Table of formation energy and density of states near the Fermi level for crystals of space group Pm-3m that contain nitrogen

This table contains 11 crystals of space group Pm-3m that contain nitrogen. For each, the formation energy and density of states near the Fermi level were calculated with PBEsol in GPAW.

```
crystal  formation energy (eV/atom)  DOS within 0.2 eV of the Fermi level (states/eV per atom)
HfNb3N4                       −1.37                                                       0.43
Cu3NF3                        −0.63                                                       0.64
In4C3N                         1.13                                                       0.53
Ni4N                           0.05                                                       1.54
TiNb3N4                       −1.38                                                       0.47
Zr3TiN4                       −1.90                                                       0.39
Ti4C3N                        −1.19                                                       0.22
Lu3InN                        −1.08                                                       0.37
V4C3N                         −0.65                                                       0.59
V4N                           −0.52                                                       1.24
Nb4N                          −0.49                                                       0.96
```

In most cases, a higher formation energy goes with a higher density of states near the Fermi level. The tendency does not hold for In4C3N compared with V4N. Although the formation energy of In4C3N is higher, at 1.13 eV/atom against −0.52 eV/atom, its density of states near the Fermi level of 0.53 states/eV per atom is lower than the 1.24 states/eV per atom of V4N. The mean formation energy is −1.49 eV/atom among the 3 crystals that contain titanium and −0.45 eV/atom among the others. In the table, the formation energy of In4C3N (1.13 eV/atom) is the highest, and that of Zr3TiN4 (−1.90 eV/atom) the lowest.